**Shear modulus, elastic constant C33 and density of crystals of space group R3m**

For 18 crystals of space group R3m, shear modulus, elastic constant C33 and density were computed using SevenNet-l3i5 in SevenNet, and the results are collected below.

```json
[
  {"crystal": "Zr2Hf3C4N", "shear modulus (GPa)": 147.8, "C33 (GPa)": 412, "density (g/cm³)": 10.229},
  {"crystal": "Zr2Hf2CN2", "shear modulus (GPa)": 87.5, "C33 (GPa)": 329, "density (g/cm³)": 9.751},
  {"crystal": "Ti3Co8Mo", "shear modulus (GPa)": 78.2, "C33 (GPa)": 335, "density (g/cm³)": 8.055},
  {"crystal": "SiPbC2", "shear modulus (GPa)": 72.6, "C33 (GPa)": 300, "density (g/cm³)": 7.652},
  {"crystal": "Hg5Te4S", "shear modulus (GPa)": 11.8, "C33 (GPa)": 60, "density (g/cm³)": 7.345},
  {"crystal": "Ga3In2N5", "shear modulus (GPa)": 66.6, "C33 (GPa)": 299, "density (g/cm³)": 6.279},
  {"crystal": "AlIn4N5", "shear modulus (GPa)": 53.2, "C33 (GPa)": 253, "density (g/cm³)": 6.155},
  {"crystal": "Zr7NbC4", "shear modulus (GPa)": 44.7, "C33 (GPa)": 200, "density (g/cm³)": 6.150},
  {"crystal": "InBSb2", "shear modulus (GPa)": 14.4, "C33 (GPa)": 100, "density (g/cm³)": 5.751},
  {"crystal": "AlInCu3O6", "shear modulus (GPa)": 18.4, "C33 (GPa)": 202, "density (g/cm³)": 5.528},
  {"crystal": "GaCdSbSe", "shear modulus (GPa)": 15.9, "C33 (GPa)": 70, "density (g/cm³)": 5.322},
  {"crystal": "MnCdTe2", "shear modulus (GPa)": 11.2, "C33 (GPa)": 61, "density (g/cm³)": 5.137},
  {"crystal": "In2SbP", "shear modulus (GPa)": 18.9, "C33 (GPa)": 80, "density (g/cm³)": 5.023},
  {"crystal": "B5As4P", "shear modulus (GPa)": 63.6, "C33 (GPa)": 233, "density (g/cm³)": 4.712},
  {"crystal": "V2CoNiSi8", "shear modulus (GPa)": 41.4, "C33 (GPa)": 303, "density (g/cm³)": 4.459},
  {"crystal": "TiSiC2", "shear modulus (GPa)": 60.6, "C33 (GPa)": 280, "density (g/cm³)": 3.468},
  {"crystal": "Al2SbP", "shear modulus (GPa)": 27.6, "C33 (GPa)": 103, "density (g/cm³)": 3.400},
  {"crystal": "Si11Ge3", "shear modulus (GPa)": 43.6, "C33 (GPa)": 152, "density (g/cm³)": 2.961}
]
```

The elastic constant C33 mostly follows the shear modulus: the higher the one, the higher the other, with some exceptions. Not every pair fits. B5As4P has 63.6 GPa for the shear modulus and V2CoNiSi8 has 41.4 GPa, but the elastic constant C33 of B5As4P (233 GPa) is lower than that of V2CoNiSi8 (303 GPa).